For 10 films that contain nickel, the table gives the work function and density of states near the Fermi level as obtained from PBE calculations carried out with GPAW.

| crystal | crystal structure | film | work function (eV) | DOS within 0.2 eV of the Fermi level (states/eV per atom) |
|---|---|---|---|---|
| ZrHfNi2(010) | – | 10 Å, Hf at the surface | 3.86 | 0.9 |
| ZrTiNi2(010) | – | 10 Å, Ti at the surface | 3.98 | 1.2 |
| AlCo3Ni2Ir2(100) | – | 10 Å, Al at the surface | 4.57 | 1.3 |
| NiRu(11-20) | R-3m | 6.6 Å | 4.60 | 1.8 |
| Ni2Pd3Te5(11-20) | – | 10 Å, Ni at the surface | 4.65 | 0.6 |
| NiCuTe2(10-10) | – | 7 Å, Te at the surface | 4.70 | 0.9 |
| TaNi3(100) | Pmmn | 8.5 Å | 4.82 | 0.7 |
| NiPtGe2(010) | P2_1/m | 3.6 Å | 4.88 | 0.5 |
| Fe2NiN3(110) | – | 9 Å, Ni at the surface | 4.90 | 0.7 |
| Ni2RuSi6(110) | Immm | 12.7 Å | 4.95 | 0.3 |

The largest work function in the table belongs to Ni2RuSi6(110) (4.95 eV), the smallest to ZrHfNi2(010) (3.86 eV). As a rule, though not always, a crystal with a higher density of states near the Fermi level has a smaller work function. The trend does not hold for NiRu(11-20) and ZrHfNi2(010). With 1.8 states/eV per atom, NiRu(11-20) has the higher density of states near the Fermi level (against 0.9 states/eV per atom for ZrHfNi2(010)), but its work function is larger: 4.60 eV against 3.86 eV.